We run PBE+D3(BJ) calculations in Quantum ESPRESSO on 7 crystals of two elements and collect their electronic permittivity, effective hole mass and effective electron mass in the table below. We take the crystal structures as relaxed beforehand with PBEsol, and compute everything here on top of them.

```
crystal	electronic relative permittivity	hole mass (mₑ)	electron mass (mₑ)
Cs2O (R-3m)	4.5	2.31	0.37
AlN (wurtzite)	4.5	0.66	0.30
BeTe (zinc blende)	7.5	0.28	0.34
SiC5 (P3m1)	6.8	0.53	0.43
BeSe (zinc blende)	6.0	0.36	0.35
GaN (wurtzite)	5.8	0.42	0.18
NaCl (rock salt)	2.5	1.29	0.40
```

When the electronic permittivity goes up, the effective hole mass mostly goes down. Compare Cs2O with NaCl. With 4.5 against 2.5, Cs2O has the higher electronic permittivity, yet its effective hole mass of 2.31 mₑ comes out larger than the 1.29 mₑ we find for NaCl. Of all these crystals, NaCl shows the lowest electronic permittivity at 2.5, while BeTe reaches 7.5, the highest electronic permittivity here.